## Calculated lattice parameter a and formation energy for crystals of space group P4/mmm that contain tellurium

Here are 6 crystals of space group P4/mmm that contain tellurium. The columns show lattice parameter a and formation energy. These are calculated values. The method is r2SCAN+rVV10, and the program is VASP.

```
crystal,a (Å),formation energy (eV/atom)
Ge2TeSe,4.09,-0.061
Sn2TeSe,4.36,-0.333
SrMgTe2,4.50,-1.373
Cd2TeSe,4.15,-0.480
Pb2TeSe,4.47,-0.564
MgSnTe2,4.35,-0.597
```

SrMgTe2 has the largest lattice parameter a in the table, at 4.50 Å. Ge2TeSe has the smallest, at 4.09 Å. The lattice parameter a and the formation energy tend to move in opposite directions. A larger lattice parameter a usually comes with a lower formation energy. Sn2TeSe and Cd2TeSe break this trend. Sn2TeSe has the larger lattice parameter a of the two, 4.36 Å against 4.15 Å. Yet its formation energy is higher: -0.333 eV/atom against -0.480 eV/atom. Consider Ge2TeSe 4.09 Å, Sn2TeSe 4.36 Å, Pb2TeSe 4.47 Å. One element is replaced by the next in its group. The lattice parameter a goes up each time.